Computed density, formation energy and mean nearest-neighbour distance for a set of crystals that contain nickel

The table below gives the density, formation energy and mean nearest-neighbour distance of 7 crystals that contain nickel, as calculated with PBE in Quantum ESPRESSO.

| crystal | structure | density (g/cm³) | formation energy (eV/atom) | mean nearest-neighbour distance (Å) |
|---|---|---|---|---|
| Co2Ni2RuSi10 | Imm2 | 5.08 | -0.40 | 2.3321 |
| NiIr3Si8 | Pmmm | 7.91 | -0.47 | 2.4142 |
| FeNi | R-3m | 8.40 | -0.01 | 2.5155 |
| CrNi3 | R-3m | 8.60 | 0.06 | 2.4900 |
| Ni2Rh | CdI2 type | 9.94 | 0.05 | 2.5307 |
| NiPt | CsCl type | 15.87 | -0.01 | 2.5838 |
| NiW3 | Fm-3m | 16.88 | 0.26 | 2.6912 |

The mean nearest-neighbour distance generally increases with the density. Where the density is higher, the mean nearest-neighbour distance is for the most part larger too. An exception is found in CrNi3 and FeNi. The density of CrNi3 is higher (8.60 g/cm³ against 8.40 g/cm³), but its mean nearest-neighbour distance, at 2.4900 Å, is smaller than that of FeNi, at 2.5155 Å. At the upper end of the range in mean nearest-neighbour distance stands NiW3, with 2.6912 Å. At the lower end stands Co2Ni2RuSi10, with 2.3321 Å.